# Crystals that contain vanadium: elastic constant C13, mean nearest-neighbour distance, minimum optical phonon frequency and elastic constant C44

Calculated with PET-OMat-S in UPET 0.3.1, the elastic constant C13, mean nearest-neighbour distance, minimum optical phonon frequency and elastic constant C44 of 13 crystals that contain vanadium are set out below.

| crystal | C13 (GPa) | mean nearest-neighbour distance (Å) | min. optical phonon at Γ (cm⁻¹) | C44 (GPa) |
|---|---|---|---|---|
| Li2VTe2 (P-4m2) | 16.9 | 2.77 | 63.78 | 7.4 |
| VAlMo (I4mm) | 122.3 | 2.64 | 191.49 | 65.2 |
| Li2VSbO6 (P4/m) | 61.9 | 1.99 | -451.76 | 76.6 |
| BiVO4 (P-4m2) | 86.9 | 2.19 | 114.49 | 39.0 |
| Hf2V (P-3m1) | 86.2 | 2.82 | 38.87 | 37.2 |
| Ta3V8W (R3m) | 161.8 | 2.65 | 88.68 | 59.3 |
| VCu4O4 (I-4) | 101.9 | 1.91 | 87.56 | 40.3 |
| ZrTiVC2 (R3m) | 84.9 | 2.14 | 142.17 | 32.4 |
| V2Ir9W (R3m) | 183.5 | 2.68 | 94.32 | 173.2 |
| Hf4VN5 (R-3m) | 172.5 | 2.22 | 79.14 | 171.4 |
| V2CuAuS4 (P-6m2) | 76.3 | 2.28 | 40.58 | 22.1 |
| VZn2BO6 (R3) | 59.3 | 1.67 | 103.71 | 26.1 |
| SrVAs2 (I4/mmm) | 42.4 | 2.75 | -148.16 | 38.0 |

- Where the elastic constant C44 is higher, the elastic constant C13 is generally higher too.
- Compare Li2VSbO6 with BiVO4: the elastic constant C44 is 76.6 GPa for Li2VSbO6 and 39.0 GPa for BiVO4, so higher for Li2VSbO6, whereas the elastic constant C13 of Li2VSbO6, 61.9 GPa, is lower than that of BiVO4, 86.9 GPa.
- The values of elastic constant C13 span the interval between Li2VTe2, with 16.9 GPa, and V2Ir9W, with 183.5 GPa.

A negative entry in the phonon table stands for an imaginary frequency and shows that the structure is not stable in this form.